The table below lists the band gap, density and volume per atom of 8 crystals that contain zinc, calculated with r2SCAN in VASP.

| crystal | structure | band gap (eV) | density (g/cm³) | volume per atom (Å³) |
|---|---|---|---|---|
| ZnHg8Te6S3 | P31m | 0.000 | 7.41 | 31.5 |
| ZnBePb2As4 | I-4 | 0.000 | 6.55 | 25.0 |
| CaZn5 | P6/mmm | 0.000 | 5.93 | 17.1 |
| ZnCuAgSnTe4 | Ama2 | 0.000 | 5.92 | 30.4 |
| CsZn4As3 | P4/mmm | 0.199 | 5.52 | 23.3 |
| Zn3Cd3Te4SeS | Pm | 0.712 | 5.51 | 29.0 |
| Zn2Sn2SbP3 | C2 | 0.657 | 4.92 | 24.6 |
| Zn4TeS3 | Cm | 1.389 | 4.65 | 21.7 |

Crystals with a larger band gap tend to have a lower density, though the trend is not strict. Not every pair follows it, however. For Zn3Cd3Te4SeS the band gap is 0.712 eV and for Zn2Sn2SbP3 it is 0.657 eV, so Zn3Cd3Te4SeS has the larger band gap, but its density of 5.51 g/cm³ is higher than the 4.92 g/cm³ found for Zn2Sn2SbP3. The highest density in the set belongs to ZnHg8Te6S3 (7.41 g/cm³), and the lowest belongs to Zn4TeS3 (4.65 g/cm³).